## Table of defect formation energy and maximum shift of a host atom: point defects in crystals that contain zinc

This table holds calculated defect formation energy and maximum shift of a host atom for 11 point defects in crystals that contain zinc. The calculations were done in SevenNet 0.13.0 at the SevenNet-l3i5 level.

```
crystal	crystal structure	defect	defect formation energy (eV)	max. shift of a host atom (Å)
Zn2Cd3S5	Cm	Zn vacancy (site 2 of 2), cell of 29 atoms	3.5	0.126
ZnCd5Se4S2	P3m1	Se-on-S antisite (site 1 of 2), cell of 36 atoms	0.0	0.110
Mg2Zn4Te3Se3	P3m1	Se vacancy (site 2 of 3), cell of 35 atoms	3.0	1.111
MgZn2O3	Imm2	Zn-on-Mg antisite, +1% biaxial strain in the (100) plane, cell of 30 atoms	2.3	0.019
ZnCdO2	P-4m2	Cu interstitial, cell of 33 atoms	1.6	0.962
LiZn3CdPt3	P-4m2	Zn vacancy (next to 4 Cd, 4 Pt and 4 Zn), cell of 31 atoms	0.5	0.284
Zn5Se2S3	R3m	Se interstitial, cell of 31 atoms	2.2	1.296
NaZnAs	P4/nmm	O interstitial, cell of 25 atoms	-1.5	0.624
ZnBe4Cu	F-43m	Cu-on-Zn antisite, cell of 48 atoms	-0.7	0.048
MgZnCd2S4	Pm	Cu interstitial, cell of 33 atoms	1.1	0.189
MgZn3O4	Amm2	Mg vacancy, cell of 31 atoms	7.7	0.239
```

The defect formation energy does not follow the maximum shift of a host atom in any clear way here. We treat the defects as neutral, and the energies given are for exchange of atoms with the pure elements.